We run PET-OMat-S calculations in UPET on 8 crystals that contain manganese and collect their elastic constant C44, Poisson's ratio and volume per atom in the table below.

| crystal | C44 (GPa) | Poisson's ratio | volume per atom (Å³) |
|---|---|---|---|
| Mn2NiO3 (P-3m1) | 69.68 | 0.2924 | 10.8 |
| MnCo2Ni (P4mm) | 131.91 | 0.1749 | 10.8 |
| MnFe2 (P-3m1) | 67.72 | 0.3230 | 11.2 |
| MnFe2Co (P4/mmm) | 117.95 | 0.3105 | 11.3 |
| Mn3PdN (Pm-3m) | 40.80 | 0.3818 | 12.2 |
| MnCoAs (half-Heusler) | 58.71 | 0.3310 | 14.0 |
| LiMnAsO4 (I-4) | 26.39 | 0.3460 | 14.2 |
| MnCrSeS (P3m1) | 39.62 | 0.2298 | 16.6 |

- When the elastic constant C44 goes up, the volume per atom mostly goes down.
- Not every pair follows it. MnFe2Co has an elastic constant C44 of 117.95 GPa and Mn2NiO3 one of 69.68 GPa, but the volume per atom of MnFe2Co is 11.3 Å³, which is larger than the 10.8 Å³ of Mn2NiO3.
- MnCo2Ni has the highest elastic constant C44 in the table, 131.91 GPa, and LiMnAsO4 has the lowest, 26.39 GPa.